Formation energy and maximum atomic spin moment for crystals of space group R-3m

The table below gives the formation energy and maximum atomic spin moment of 10 crystals of space group R-3m, which I calculated with PBE in VASP 6.6.1.

```
crystal     formation energy (eV/atom)  max. spin moment of an atom (μB)
MnCuSe2                          -0.26                              3.92
Fe2Co4SiSb                       -0.15                              2.74
Li3MnNi3O8                       -1.38                              2.67
Sr2Mn17C3                         0.11                              2.03
CoAg3                             0.25                              1.84
CoRu4                             0.15                              1.40
ScCoNi2                          -0.28                              1.30
Ca3Co6NiB2                       -0.10                              0.83
TiNbO4                           -2.59                              0.49
Y2V17B3                           0.03                              0.00
```

MnCuSe2 has the largest maximum atomic spin moment in the table, at 3.92 μB, and Y2V17B3 the smallest, at 0.00 μB. In this set, knowing the maximum atomic spin moment of a crystal tells little about its formation energy. I find a mean maximum atomic spin moment of 2.87 μB for the 3 crystals that contain manganese and of 1.23 μB for the remainder.